Below are 11 crystals of three elements. The columns give their minimum direct gaps. These values come from vdW-DF calculations in SIESTA. The crystal structures were relaxed beforehand with PBE. Unlike the other values, the mean atomic mass is not computed. It comes from the formula alone.

```
crystal  structure  mean atomic mass (u)  minimum direct gap (eV)
AgGaS2       I-42d                  60.4                      1.1
GaInO3        R-3c                  46.5                      1.3
MgZn5O6       P3m1                  37.3                      1.4
MgZn2O3       Imm2                  33.8                      1.8
Al2AsP          Cm                  40.0                      2.0
YNbO4       P2_1/c                  41.0                      2.1
AlInO3        R-3c                  38.0                      2.1
BiVO4     I4_1/amd                  54.0                      2.7
AlGaO3        C2/m                  28.9                      3.2
ZnSiO3         R-3                  28.3                      4.1
YAl3O6        C2/m                  26.6                      4.7
```

Crystals with a larger minimum direct gap mostly have a lower mean atomic mass. This is a tendency, not a strict rule. An exception: BiVO4 has a minimum direct gap of 2.7 eV, above the 1.4 eV of MgZn5O6. Its mean atomic mass, 54.0 u, is higher than the 37.3 u of MgZn5O6. Of all crystals here, YAl3O6 has the largest minimum direct gap. Its value is 4.7 eV. The smallest minimum direct gap is that of AgGaS2, at 1.1 eV.